**Worked example: density and lattice parameter a of crystals of space group P-43m that contain carbon**

Here we look at 11 crystals of space group P-43m that contain carbon. Their density and lattice parameter a were calculated with PBE, using VASP 6.6.1, and are collected in the table.

```
crystal,density (g/cm³),a (Å)
WC4,8.62,3.55
NbC4,5.02,3.60
B4C3,2.30,3.86
ZrC7,4.43,4.04
Zn4C,6.08,4.21
Si4C3,2.98,4.36
Ti4C,4.07,4.36
Si3C4,2.56,4.41
ScSi3C4,3.14,4.54
Si5C3,2.88,4.67
Zr4HfC3,7.32,5.08
```

The lattice parameter a ranges from 3.55 Å for WC4 up to 5.08 Å for Zr4HfC3. In this table, the density and the lattice parameter a show no clear relation.